**Crystals that contain phosphorus: band gaps**

Calculations with PBEsol in FLEUR give the band gaps of the 6 crystals that contain phosphorus listed here. The mean atomic mass follows from the formula alone and does not come from the calculations.

| crystal | structure | band gap (eV) | mean atomic mass (u) |
|---|---|---|---|
| Ag3Pb3AsP2 | P-6 | 0.0 | 120.2 |
| TaNb4P5 | P-6m2 | 0.0 | 70.7 |
| Ga2PCl | R-3m | 0.0 | 51.5 |
| AlInP2 | P-4m2 | 1.5 | 50.9 |
| Li2Zn2AsP | P-4m2 | 0.8 | 41.8 |
| Al2AsP | Pmn2_1 | 1.3 | 40.0 |

Crystals with a larger band gap tend to have a lower mean atomic mass. The trend does not hold everywhere. Compared with Li2Zn2AsP, AlInP2 has a larger band gap (1.5 eV against 0.8 eV), but its mean atomic mass is higher (50.9 u against 41.8 u).